This page collects 7 crystals that contain arsenic together with their Debye temperature, density and Poisson's ratio, which we calculated with RPBE using SIESTA 5.4.2. The mean atomic mass is not a result of the calculations but follows directly from the chemical formula.

| crystal | elastic Debye temperature (K) | density (g/cm³) | Poisson's ratio | mean atomic mass (u) |
|---|---|---|---|---|
| HfAs (rock salt) | 283 | 10.2 | 0.301 | 126.71 |
| In4AsN3 (P-43m) | 300 | 6.0 | 0.309 | 72.03 |
| GaAs (rock salt) | 225 | 5.8 | 0.360 | 72.32 |
| GaAs (Pa-3) | 314 | 5.2 | 0.206 | 72.32 |
| GaAs (wurtzite) | 320 | 4.8 | 0.221 | 72.32 |
| Al3SbAs2 (P3m1) | 345 | 3.7 | 0.238 | 58.76 |
| In4Sb3As (P-43m) | 194 | 5.2 | 0.274 | 112.44 |

- The Poisson's ratio ranges from 0.206 for GaAs (Pa-3) up to 0.360 for GaAs (rock salt).
- On the whole, the density follows the Poisson's ratio: where the Poisson's ratio is higher, the density tends to be higher too.
- The tendency does not hold for GaAs (rock salt) and HfAs. Although the Poisson's ratio of GaAs (rock salt) is higher (0.360 against 0.301), its density is lower than that of HfAs (5.8 g/cm³ against 10.2 g/cm³).